Listed here are 6 films with (001) faces that contain copper together with their density of states near the Fermi level, net spin moment per atom, work function and surface energy. All values were obtained from PBEsol calculations carried out in Quantum ESPRESSO.

```
crystal,crystal structure,film,DOS within 0.2 eV of the Fermi level (states/eV per atom),net moment per atom (μB),work function (eV),surface energy (J/m²)
CoCu5(001),P2/m,18.5 Å,0.7,0.2,5.0,1.739
CoCu2(001),I4/mmm,16.5 Å,0.9,0.6,4.7,1.877
Co2Cu3(001),Immm,18.4 Å,1.0,0.7,4.8,2.005
CoCu(001),Pmmn,15.0 Å,0.9,0.8,4.5,2.146
NiCu(001),C2/m,8.5 Å,1.2,0.2,4.7,2.203
Co2NiCu2(001),Immm,18.6 Å,1.1,0.8,4.4,3.221
```

- In most cases, a crystal with a higher surface energy than another has the smaller work function of the two.
- Compared with CoCu2(001), Co2Cu3(001) has a higher surface energy (2.005 J/m² versus 1.877 J/m²) but a larger work function (4.8 eV versus 4.7 eV), contrary to the general pattern.
- At 5.0 eV, CoCu5(001) has the largest work function in the table, and Co2NiCu2(001), at 4.4 eV, has the smallest.